Lattice parameter a and density of states near the Fermi level of crystals of space group R-3m that contain silicon

This table holds calculated values for 9 crystals of space group R-3m that contain silicon. It gives their lattice parameter a and density of states near the Fermi level. r2SCAN in the unnamed plane-wave code was used. Mean atomic mass is fixed by the formula. It is not an output of the calculations.

| crystal | a (Å) | mean atomic mass (u) | DOS within 0.2 eV of the Fermi level (states/eV per atom) |
|---|---|---|---|
| VSiO2 | 2.6959 | 28 | 0.626 |
| W2SiC | 2.9022 | 102 | 0.513 |
| Ti2SiC | 3.0545 | 34 | 0.450 |
| Nb4WSi5 | 3.6214 | 70 | 0.594 |
| FeCoSi4 | 3.7702 | 38 | 0.552 |
| FeNiSi4 | 3.7743 | 38 | 0.388 |
| CaSi2 | 3.8378 | 32 | 0.189 |
| SrSi2 | 3.9225 | 48 | 0.169 |
| BaSi2 | 3.9949 | 64 | 0.307 |

The density of states near the Fermi level ranges from 0.169 states/eV per atom for SrSi2 to 0.626 states/eV per atom for VSiO2. The density of states near the Fermi level and the lattice parameter a tend to move in opposite directions. A higher density of states near the Fermi level mostly goes with a smaller lattice parameter a. The tendency does not hold for Nb4WSi5 and W2SiC. The density of states near the Fermi level of Nb4WSi5 is higher (0.594 states/eV per atom, against 0.513 states/eV per atom for W2SiC). Its lattice parameter a is larger (3.6214 Å, against 2.9022 Å). Consider CaSi2 0.189 states/eV per atom, SrSi2 0.169 states/eV per atom, BaSi2 0.307 states/eV per atom. One element goes down a group from each crystal to the next. The density of states near the Fermi level does not change in one direction.